## Crystals that contain tantalum: computed density, formation energy and mean nearest-neighbour distance

Listed below are the density, formation energy and mean nearest-neighbour distance of 15 crystals that contain tantalum. The values were calculated with CP2K at the PBE level.

| crystal | density (g/cm³) | formation energy (eV/atom) | mean nearest-neighbour distance (Å) |
|---|---|---|---|
| LuTaO4 (I4_1/amd) | 8.11 | −3.1725 | 1.91 |
| Ta3VO10 (P-4) | 6.45 | −2.7416 | 1.79 |
| Ta2NbN3 (Imm2) | 12.67 | −1.2684 | 2.22 |
| TaNbN2 (Pmmn) | 11.69 | −1.0441 | 2.19 |
| TaAlN2 (P-6) | 9.16 | −0.8062 | 2.06 |
| Ta2AsP (P-6m2) | 11.63 | −0.7651 | 2.56 |
| Ta2WCN2 (P-6m2) | 14.99 | −0.6937 | 2.19 |
| TaCu3S4 (P-43m) | 4.86 | −0.6543 | 2.34 |
| TaAlOs2 (Heusler) | 16.37 | −0.5183 | 2.69 |
| ZrTaSi4 (F222) | 6.83 | −0.4952 | 2.60 |
| TiTa2NbRu4 (Cmmm) | 11.99 | −0.4014 | 2.70 |
| TaMoC2 (Imm2) | 11.44 | −0.2356 | 2.20 |
| TaWMo2C4 (P-6m2) | 10.15 | −0.1126 | 2.10 |
| TaNbSb2 (Cm) | 9.88 | 0.0023 | 2.81 |
| TaNb2Bi3 (Cm) | 11.62 | 0.4539 | 2.90 |

The highest formation energy is found for TaNb2Bi3 (0.4539 eV/atom), the lowest for LuTaO4 (−3.1725 eV/atom). A broad positive correlation between mean nearest-neighbour distance and formation energy is observed, with a larger mean nearest-neighbour distance mostly going together with a higher formation energy. An exception is provided by Ta2AsP and TaWMo2C4: Ta2AsP has the larger mean nearest-neighbour distance (2.56 Å against 2.10 Å), yet its formation energy is lower (−0.7651 eV/atom against −0.1126 eV/atom). A similar exception is presented by TaAlOs2 and TaMoC2. For TaAlOs2, a larger mean nearest-neighbour distance was calculated (2.69 Å, compared with 2.20 Å for TaMoC2), but the formation energy obtained for TaAlOs2 (−0.5183 eV/atom) is lower than that of TaMoC2, which amounts to −0.2356 eV/atom.